**A table of mean nearest-neighbour distance and band gap for sheets that contain molybdenum**

The table lists the mean nearest-neighbour distance and band gap of 10 sheets that contain molybdenum, all calculated with PBE in GPAW 26.7.0.

| crystal | mean nearest-neighbour distance (Å) | band gap (eV) |
|---|---|---|
| W3MoTe8 | 2.7510 | 0.000 |
| TiMoSe2S2 | 2.4665 | 0.000 |
| TiMo2Se3S3 | 2.4595 | 0.000 |
| WMoTeSeS2 | 2.4899 | 1.377 |
| TiMoTe4 | 2.7521 | 0.000 |
| WMo2Te3S3 | 2.5246 | 1.030 |
| W2MoTeSe3S2 | 2.5069 | 1.441 |
| W2MoTe3Se3 | 2.6046 | 1.255 |
| W2Mo2TeSe6S | 2.5136 | 1.398 |
| TaNbMo2S8 | 2.4341 | 0.000 |

If we separate the 6 crystals that contain tungsten from the rest, their mean band gap is 1.083 eV, compared with 0.000 eV for the rest. Sorting the crystals by mean nearest-neighbour distance leaves their band gap without any recognisable pattern.